The table covers 10 crystals that contain chlorine. Its columns give the band gap and effective electron mass, as calculated with r2SCAN in Quantum ESPRESSO 7.5. All structures were first relaxed with PBE. The values were then calculated on these structures. The mean atomic mass was not computed in the calculations. It is derived from the formula.

<table>
<tr><th>crystal</th><th>structure</th><th>band gap (eV)</th><th>mean atomic mass (u)</th><th>electron mass (mₑ)</th></tr>
<tr><td>KClO3</td><td>R3m</td><td>5.748</td><td>24.5</td><td>1.407</td></tr>
<tr><td>LaCl3</td><td>P6_3/m</td><td>5.038</td><td>61.3</td><td>1.314</td></tr>
<tr><td>LaYCl6</td><td>P-6</td><td>4.750</td><td>55.1</td><td>1.300</td></tr>
<tr><td>LaYCl6</td><td>P-3</td><td>4.713</td><td>55.1</td><td>1.453</td></tr>
<tr><td>SrHCl</td><td>P4/nmm</td><td>4.539</td><td>41.4</td><td>0.559</td></tr>
<tr><td>LaYBr3Cl3</td><td>P-6</td><td>4.047</td><td>71.7</td><td>1.153</td></tr>
<tr><td>Na3I2Cl</td><td>P-3m1</td><td>4.016</td><td>59.7</td><td>0.351</td></tr>
<tr><td>LiAgCl2</td><td>Pmn2_1</td><td>2.791</td><td>46.4</td><td>0.441</td></tr>
<tr><td>Cs2PdCl6</td><td>Fm-3m</td><td>1.636</td><td>65.0</td><td>1.137</td></tr>
<tr><td>K2PdCl6</td><td>Fm-3m</td><td>1.372</td><td>44.1</td><td>0.744</td></tr>
</table>

The effective electron mass ranges from 0.351 mₑ for Na3I2Cl to 1.453 mₑ for LaYCl6 (P-3). The table shows a tendency. The larger the effective electron mass, the larger the band gap, in most cases. The tendency does not hold for K2PdCl6 and Na3I2Cl. The effective electron mass of K2PdCl6 is larger: 0.744 mₑ against 0.351 mₑ. But its band gap is smaller: 1.372 eV against 4.016 eV. The effective electron mass of LaYBr3Cl3 and Cs2PdCl6 is nearly the same (1.153 mₑ and 1.137 mₑ). Their band gap values, 4.047 eV and 1.636 eV, are clearly apart. Averaged over the 4 crystals that contain lanthanum, the effective electron mass is 1.305 mₑ. Averaged over the others, it is 0.773 mₑ.